Computed outward shift of the neighbours, defect formation energy and maximum shift of a host atom for point defects in crystals that contain manganese

The table that follows reports the outward shift of the neighbours, defect formation energy and maximum shift of a host atom of 16 point defects in crystals that contain manganese, each calculated with PET-OMat-S in UPET.

```
crystal    crystal structure                                                       defect  mean outward shift of neighbours (Å)  defect formation energy (eV)  max. shift of a host atom (Å)
MnHg               CsCl type                                 Mn vacancy, cell of 31 atoms                                -0.132                           0.2                            0.1
Mn2FeIr              Heusler                                 Ir vacancy, cell of 31 atoms                                -0.136                           2.2                            0.1
MnPt3             Cu3Au type                                 Mn vacancy, cell of 31 atoms                                -0.029                           2.1                            0.0
Mn3Fe3Ge2               Amm2            Fe-on-Ge antisite (site 2 of 2), cell of 32 atoms                                -0.042                           1.0                            0.1
Li2MnCl4              I4/mmm                   Cl vacancy (5-fold site), cell of 27 atoms                                 0.230                           3.8                            0.3
LaMn2Ge2              I4/mmm                                 Ge vacancy, cell of 24 atoms                                -0.090                           2.9                            0.1
MnAuSn          half-Heusler                          Sn-on-Mn antisite, cell of 24 atoms                                 0.046                           0.0                            0.1
MnP                     Pnma                           Mn-on-P antisite, cell of 32 atoms                                -0.001                           3.8                            0.1
MnCuAs                  Pnma                          Cu-on-As antisite, cell of 24 atoms                                -0.064                           0.5                            0.2
TiMnRh2              Heusler                          Mn-on-Rh antisite, cell of 32 atoms                                -0.038                           1.0                            0.0
La2MnSb4               P-4m2                   Sb vacancy (site 2 of 3), cell of 27 atoms                                 0.006                           1.3                            0.1
MnPt5P                P4/mmm                                 Mn vacancy, cell of 27 atoms                                -0.022                           2.1                            0.0
MnNiP                  P-62m                           P-on-Mn antisite, cell of 27 atoms                                 0.030                           2.4                            0.4
Mn2RuSi                F-43m  Ru-on-Mn antisite (next to 4 Mn and 4 Si), cell of 32 atoms                                 0.037                          -0.3                            0.0
Sc2MnPt9              P4/mmm            Mn-on-Pt antisite (site 1 of 4), cell of 24 atoms                                -0.026                           0.0                            0.0
Mn3P2                   C2/m                    P vacancy (7-fold site), cell of 29 atoms                                -0.021                           2.4                            0.2
```

No clear connection between the maximum shift of a host atom and the outward shift of the neighbours emerges from these values. The outward shift of the neighbours ranges from -0.136 Å for the Ir vacancy in Mn2FeIr up to 0.230 Å for the Cl vacancy in Li2MnCl4. The defect energies are for neutral defects, where atoms are exchanged with the pure elements.